## Crystals of three elements compared by minimum direct gap and effective hole mass

I ran LDA calculations in CP2K for 16 crystals of three elements, and the table collects the resulting minimum direct gap and effective hole mass. The atomic positions and cells had been relaxed with r2SCAN before I ran these calculations.

\begin{tabular}{lrrr}
\hline
crystal & structure & minimum direct gap (eV) & hole mass (mₑ) \\
\hline
ZnCdSe2 & P-4m2 & 0.518 & 0.132 \\
Mg4Cd3O7 & Imm2 & 1.061 & 1.330 \\
InBO3 & R-3c & 3.142 & 1.518 \\
Sc5InN6 & P-6m2 & 1.355 & 0.300 \\
ScIn5N6 & P31m & 0.665 & 0.356 \\
Sc5AlN6 & R32 & 1.552 & 0.379 \\
Zn6TeS5 & C2 & 1.420 & 0.311 \\
ScGa5N6 & P3m1 & 2.015 & 0.540 \\
SiGe5N8 & Pm & 2.708 & 1.326 \\
Mg2P2O7 & C2/m & 5.656 & 2.121 \\
Ga5InP6 & P3m1 & 0.743 & 0.267 \\
Al3Ga2P5 & R3m & 1.787 & 0.264 \\
Cd5SeS4 & Imm2 & 0.578 & 0.210 \\
ScIn5N6 & P3m1 & 0.298 & 0.203 \\
Ga5B2N7 & R3m & 2.489 & 0.494 \\
Na2Zn2O3 & P4\_32\_12 & 1.222 & 0.827 \\
\hline
\end{tabular}

Mg2P2O7 has the largest effective hole mass here (2.121 mₑ), while ZnCdSe2 sits at the other end with 0.132 mₑ. Crystals with a larger minimum direct gap mostly turn out to have a larger effective hole mass as well. Al3Ga2P5 and Mg4Cd3O7 break the pattern. With 1.787 eV, Al3Ga2P5 has the larger minimum direct gap (against 1.061 eV for Mg4Cd3O7), while its effective hole mass of 0.264 mₑ is smaller than the 1.330 mₑ of Mg4Cd3O7. Sc5AlN6 and Na2Zn2O3 also go against the trend. With 1.552 eV, the minimum direct gap of Sc5AlN6 is larger than the 1.222 eV of Na2Zn2O3, but its effective hole mass is smaller, at 0.379 mₑ compared with 0.827 mₑ. On average, the effective hole mass is 1.449 mₑ for the 4 crystals that contain oxygen and 0.399 mₑ for the rest.